# Films with (11-20) faces and their calculated surface energy, work function and density of states near the Fermi level

We calculated the surface energy, work function and density of states near the Fermi level of 19 films with (11-20) faces with PBEsol as implemented in Quantum ESPRESSO, and the table that follows reports the values obtained.

| crystal | crystal structure | film | surface energy (J/m²) | work function (eV) | DOS within 0.2 eV of the Fermi level (states/eV per atom) |
|---|---|---|---|---|---|
| GaBSbN(11-20) | P3m1 | 8.6 Å | 0.21 | 4.339 | 0.1 |
| In2SbN(11-20) | R3m | 7.8 Å | 0.24 | 4.210 | 0.2 |
| Hf4C3N(11-20) | R-3m | 8.1 Å | 3.73 | 3.617 | 0.3 |
| Hf2Ti2C3N(11-20) | R-3m | 7.9 Å | 3.44 | 3.735 | 0.3 |
| ZnCu(11-20) | R-3m | 6.6 Å | 1.55 | 4.338 | 0.4 |
| Al3Ni(11-20) | R-3m | 7.1 Å | 1.44 | 4.284 | 0.5 |
| Nb2AlC(11-20) | P6_3/mmc | 4.6 Å | 2.81 | 3.705 | 0.5 |
| ZrAs(11-20) | P6_3/mmc | 5.7 Å | 1.65 | 4.042 | 0.5 |
| CrPtTe2(11-20) | P-3m1 | 4.2 Å | 0.35 | 4.487 | 0.5 |
| Hf4CN3(11-20) | R-3m | 4.8 Å | 3.38 | 3.642 | 0.5 |
| NbP(11-20) | WC type | 9.9 Å | 2.63 | 4.087 | 0.5 |
| Ti2VCN2(11-20) | P3m1 | 4.4 Å | 3.22 | 3.747 | 0.5 |
| ScTaN2(11-20) | P6_3/mmc | 4.6 Å | 3.12 | 3.442 | 0.6 |
| TaNbCN(11-20) | R-3m | 4.7 Å | 3.12 | 4.195 | 0.6 |
| TiN(11-20) | WC type | 8.6 Å | 2.56 | 3.567 | 0.6 |
| Zr2HfNbN4(11-20) | P-6m2 | 4.6 Å | 2.70 | 3.704 | 0.8 |
| Al4CuRu(11-20) | R-3m | 4.1 Å | 1.54 | 4.409 | 0.8 |
| Ti2InC(11-20) | P6_3/mmc | 4.7 Å | 2.39 | 3.843 | 0.9 |
| CoCu(11-20) | R-3m | 4.9 Å | 2.34 | 4.532 | 1.0 |

A general tendency emerges from the data, in that a smaller work function is usually found in crystals with a higher surface energy. Not all crystals follow the trend, as Ti2VCN2(11-20) and TiN(11-20) show. The surface energy is higher for Ti2VCN2(11-20) (3.22 J/m² versus 2.56 J/m²), but the work function of Ti2VCN2(11-20), 3.747 eV, is larger than that of TiN(11-20), 3.567 eV. At the upper end of the surface energy values stands Hf4C3N(11-20) with 3.73 J/m², and at the lower end stands GaBSbN(11-20) with 0.21 J/m². The mean surface energy amounts to 3.16 J/m² among the 7 crystals that contain carbon and to 1.69 J/m² among the remaining ones.